Work function, mean nearest-neighbour distance and surface energy in films with (110) faces

The values in the following table are the work function, mean nearest-neighbour distance and surface energy of 10 films with (110) faces. I obtained them from PBEsol calculations carried out in VASP.

| crystal | crystal structure | film | work function (eV) | mean nearest-neighbour distance (Å) | surface energy (J/m²) |
|---|---|---|---|---|---|
| InBi(110) | zinc blende | 7.1 Å | 4.242 | 2.910 | 0.3 |
| Si2Sn(110) | I4/mmm | 11.8 Å | 4.220 | 2.631 | 0.7 |
| Al7Co(110) | P2/m | 4.8 Å | 4.138 | 2.531 | 0.8 |
| AlCu2Ag2(110) | I4mm | 8.4 Å | 4.631 | 2.532 | 1.3 |
| ZnCu3(110) | Pmmm | 8.4 Å | 4.917 | 2.527 | 1.4 |
| AlNi(110) | CsCl type | 12.1 Å | 4.846 | 2.448 | 1.8 |
| TiAlCoRh(110) | P4mm | 8.5 Å | 4.529 | 2.457 | 1.9 |
| MoC(110) | zinc blende | 8.2 Å | 4.974 | 1.960 | 2.1 |
| ZrNiSn(110) | half-Heusler | 6.4 Å | 4.172 | 2.560 | 2.1 |
| NiCu(110) | P4/mmm | 8.7 Å | 4.974 | 2.440 | 2.3 |

The 3 crystals that contain copper have a mean work function of 4.841 eV. The others average 4.446 eV. Where one crystal has a larger mean nearest-neighbour distance than another, its work function is usually smaller. InBi(110) has a larger mean nearest-neighbour distance than Al7Co(110) (2.910 Å against 2.531 Å), yet its work function is larger: 4.242 eV against 4.138 eV.